## Band gap, effective electron mass and density for a set of crystals of space group R-3m that contain chlorine

The data cover 8 crystals of space group R-3m that contain chlorine. For each one the table gives the band gap, effective electron mass and density. We calculated them with r2SCAN, using the unnamed code.

```
crystal,band gap (eV),electron mass (mₑ),density (g/cm³)
Ag2HCl,0.7,0.16,6.812
LiAuCl2,1.3,0.38,5.889
LiCuCl2,2.5,0.40,3.530
LiAgCl2,3.1,0.41,4.012
K4BrCl3,5.2,0.43,2.200
Li2HCl,4.7,0.48,1.589
Na2HCl,4.6,0.54,1.858
Cs4GeSnCl12,2.8,0.69,3.378
```

In most cases, the density is lower where the band gap is larger. This is a tendency, not a rule. One exception is LiAgCl2. It has a larger band gap than LiCuCl2 (3.1 eV against 2.5 eV), but its density is higher (4.012 g/cm³ against 3.530 g/cm³). The highest density belongs to Ag2HCl (6.812 g/cm³). The lowest density belongs to Li2HCl (1.589 g/cm³).